### Table of point defects in crystals that contain gallium: distance to the site's neighbours and change in volume per atom

The table lists the distance to the site's neighbours and change in volume per atom of 9 point defects in crystals that contain gallium. All values were calculated with PET-OMat-S in UPET 0.3.1.

| crystal | crystal structure | defect | mean distance to neighbours (Å) | change in volume (%) |
|---|---|---|---|---|
| Ga3Te4 | Fd-3m | Al-doped, cell of 28 atoms | 2.83 | -0.424 |
| GaBi | zinc blende | Ti-doped, cell of 32 atoms | 2.80 | 0.436 |
| GaIn3As4 | R3m | Hg-doped, cell of 32 atoms | 2.68 | 0.961 |
| Ga2Fe6C | P4/mmm | 12.5% Zn | 2.63 | 0.131 |
| Ga2Se3 | Cc | 25% Ge | 2.58 | 4.579 |
| AlGa3As3P | Amm2 | 16.7% Cd | 2.57 | 2.584 |
| GaInP2 | R3m | Sn-doped, −1% biaxial strain in the (0001) plane, cell of 32 atoms | 2.53 | 0.141 |
| GaP | zinc blende | Sn-doped, cell of 32 atoms | 2.52 | 1.593 |
| MgAlGaO4 | R3m | Hf-doped, cell of 28 atoms | 2.13 | 11.073 |

On the whole, the distance to the site's neighbours is smaller in crystals whose change in volume per atom is larger. The trend is not without exceptions. One exception is Ti-doped GaBi compared with Ga2Fe6C with 12.5% Zn: Ti-doped GaBi has the larger change in volume per atom of the two (0.436 % against 0.131 %), yet its distance to the site's neighbours is larger (2.80 Å against 2.63 Å). The change in volume per atom ranges from -0.424 % for Al-doped Ga3Te4 to 11.073 % for Hf-doped MgAlGaO4.